Calculated band gaps for crystals of space group Cm

For 17 crystals of space group Cm I computed the band gaps using SCAN as implemented in GPAW. The values are collected below. The geometries come from an earlier relaxation with r2SCAN. The column with mean atomic mass is taken from the formula, not from any calculation.

```
crystal,band gap (eV),mean atomic mass (u)
Ta2W4C3N3,0.000,98
AlGaInSb3,0.284,96
GeSn,0.000,96
GaInSbAs,0.000,95
TaW2Si4Ge2,0.000,90
NbW2Si5Ge,0.000,75
CrW2MoC4,0.000,70
Ga6As5P,1.029,69
Al4In2SbAs3P2,1.142,62
Ga5AsP4,1.745,55
Al3SbAsP,0.994,51
Al6SbAs3P2,1.104,48
Hf2Si2SO7,3.808,46
CaMg2CdS4,2.975,41
Y3Sc2AlN6,0.736,39
Al5AsP4,1.817,33
GaB3P4,0.701,28
```

On the whole, the band gap is smaller where the mean atomic mass is higher. Ga5AsP4 does not fit this: its mean atomic mass is higher than that of GaB3P4 (55 u against 28 u), yet its band gap is larger (1.745 eV against 0.701 eV). Mean band gap: 0.000 eV over the 4 crystals that contain tungsten, 1.257 eV over the rest.